## Crystals of space group P6_3/mmc: density of states near the Fermi level, volume per atom and density

The following table covers 8 crystals of space group P6_3/mmc. Their density of states near the Fermi level, volume per atom and density are not measured values but results of HSE06 calculations that I carried out with the unnamed plane-wave code.

```json
[
  {"crystal": "ZrNi2Sb", "DOS within 0.2 eV of the Fermi level (states/eV per atom)": 0.475, "volume per atom (Å³)": 15.643, "density (g/cm³)": 8.8},
  {"crystal": "MoAs", "DOS within 0.2 eV of the Fermi level (states/eV per atom)": 0.324, "volume per atom (Å³)": 15.779, "density (g/cm³)": 9.0},
  {"crystal": "MoP", "DOS within 0.2 eV of the Fermi level (states/eV per atom)": 0.317, "volume per atom (Å³)": 14.104, "density (g/cm³)": 7.5},
  {"crystal": "Al3Pt", "DOS within 0.2 eV of the Fermi level (states/eV per atom)": 0.376, "volume per atom (Å³)": 15.795, "density (g/cm³)": 7.3},
  {"crystal": "SrIrAs", "DOS within 0.2 eV of the Fermi level (states/eV per atom)": 0.646, "volume per atom (Å³)": 23.214, "density (g/cm³)": 8.5},
  {"crystal": "MoN", "DOS within 0.2 eV of the Fermi level (states/eV per atom)": 0.275, "volume per atom (Å³)": 9.768, "density (g/cm³)": 9.3},
  {"crystal": "YTaN2", "DOS within 0.2 eV of the Fermi level (states/eV per atom)": 0.016, "volume per atom (Å³)": 11.920, "density (g/cm³)": 10.4},
  {"crystal": "Zr2S", "DOS within 0.2 eV of the Fermi level (states/eV per atom)": 0.305, "volume per atom (Å³)": 20.129, "density (g/cm³)": 5.9}
]
```

The density ranges from 5.9 g/cm³ for Zr2S to 10.4 g/cm³ for YTaN2. Where one crystal has a higher density than another, its volume per atom is in most cases smaller.

MoAs does not fit this tendency: its density is higher than that of MoP (9.0 g/cm³ against 7.5 g/cm³), yet its volume per atom is larger (15.779 Å³ against 14.104 Å³). MoAs has a larger volume per atom than MoP but is still denser, since its atoms are heavier on average (85.4 u against 63.5 u). The series MoN 9.3 g/cm³, MoP 7.5 g/cm³, MoAs 9.0 g/cm³ differs in one element only, taken from successive rows of one group. The density rises at some steps and falls at others.